This table covers 15 crystals that contain nitrogen. For each, it gives the density and mean nearest-neighbour distance, calculated with PBEsol in VASP 6.6.1.

```
crystal      structure  density (g/cm³)  mean nearest-neighbour distance (Å)
CaInTlN2            Cm             7.98                                 2.32
TlCuSnN2         P-4m2             7.80                                 2.28
ZrTa2Nb2N5        R-3m            10.97                                 2.19
KLiTiN2          P-4m2             2.69                                 2.13
Nb4VN5          I4/mmm             8.05                                 2.13
LuZrNO2           Pmma             7.61                                 2.08
ZrHf5N8            I-4             8.57                                 2.04
AlGaIn4N6           Pc             6.35                                 2.02
Ca2TaGaN4         P4mm             5.75                                 2.02
Al3Ga3As2N4       P3m1             4.84                                 2.00
Al3Ga2InN6          P1             5.04                                 1.92
LaCBrN2         P2_1/m             5.24                                 1.87
Al4GaP7N12        P3m1             3.61                                 1.78
ScGaB2N4           I-4             4.67                                 1.69
InCN2         P6_3/mmc             4.54                                 1.54
```

In most cases, a larger mean nearest-neighbour distance goes with a higher density. KLiTiN2 and LaCBrN2 go against this trend. The mean nearest-neighbour distance of KLiTiN2 is larger (2.13 Å against 1.87 Å). Yet its density is lower: 2.69 g/cm³ against 5.24 g/cm³. On average, the density is 9.05 g/cm³ for the 3 crystals that contain zirconium. For the rest, it is 5.55 g/cm³. ZrTa2Nb2N5 has the highest density, 10.97 g/cm³. KLiTiN2 has the lowest density, 2.69 g/cm³.